Exercise on point defects in crystals that contain tungsten: density of states near the Fermi level and distance to the site's neighbours

We start from 7 point defects in crystals that contain tungsten. For each of them the table gives the density of states near the Fermi level and distance to the site's neighbours, calculated at the PBE level with SIESTA 5.4.2.

| crystal | crystal structure | defect | DOS within 0.4 eV of the Fermi level (states/eV per atom) | mean distance to neighbours (Å) |
|---|---|---|---|---|
| W2Si3C5 | P3m1 | 20% N | 0.414 | 2.0464 |
| RuWO4 | Cmmm | 6.25% P | 0.407 | 2.2220 |
| TaWS4 | – | 4.17% Cl, sheet | 0.357 | 2.5420 |
| WSiC2 | P6_3mc | 25% Bi | 0.332 | 2.5372 |
| WMoTe4 | – | 6.25% As, sheet | 0.305 | 2.6043 |
| Ti4WC5 | R-3m | 6.67% P | 0.288 | 2.3410 |
| WSi2 | I4/mmm | 10% Sn, +2% biaxial strain in the (001) plane | 0.151 | 2.7474 |

- In most cases, the crystal with the higher density of states near the Fermi level has the smaller distance to the site's neighbours.
- Compare TaWS4 with 4.17% Cl with Ti4WC5 with 6.67% P. Although TaWS4 with 4.17% Cl has the higher density of states near the Fermi level of the two (0.357 states/eV per atom against 0.288 states/eV per atom), its distance to the site's neighbours of 2.5420 Å is larger than the 2.3410 Å of Ti4WC5 with 6.67% P.
- Of the crystals in the table, W2Si3C5 with 20% N has the highest density of states near the Fermi level, 0.414 states/eV per atom, and WSi2 with 10% Sn has the lowest, 0.151 states/eV per atom.